# Calculated interlayer binding energy, mean nearest-neighbour distance and layer spacing of sheets that contain phosphorus

We calculated the interlayer binding energy, mean nearest-neighbour distance and layer spacing of 6 sheets that contain phosphorus with rev-vdW-DF2, using VASP 6.6.1, and collect the results here.

| crystal | form | binding energy of the two layers (J/m²) | mean nearest-neighbour distance (Å) | layer spacing (Å) |
|---|---|---|---|---|
| Ti2PTe2 | parallel, Te over P | 0.3813 | 2.60 | 9.5891 |
| LuTlPI | turned 180°, Tl over Lu | 0.2185 | 2.86 | 8.6002 |
| SrPbPI | parallel, Pb over Sr | 0.2538 | 3.00 | 8.5266 |
| CrPI | parallel, P over a hollow | 0.4479 | 2.50 | 6.1305 |
| CrPCl | turned 180°, P over Cl | 0.2602 | 2.35 | 5.8744 |
| BP | parallel, B over a hollow | 0.3132 | 1.85 | 3.6207 |

The mean nearest-neighbour distance spans from 1.85 Å for BP to 3.00 Å for SrPbPI. As a rule, the layer spacing is larger where the mean nearest-neighbour distance is larger, with some exceptions. The trend does not hold for SrPbPI and Ti2PTe2. With 3.00 Å against 2.60 Å, SrPbPI has the larger mean nearest-neighbour distance, and still its layer spacing, at 8.5266 Å, is smaller than that of Ti2PTe2, at 9.5891 Å.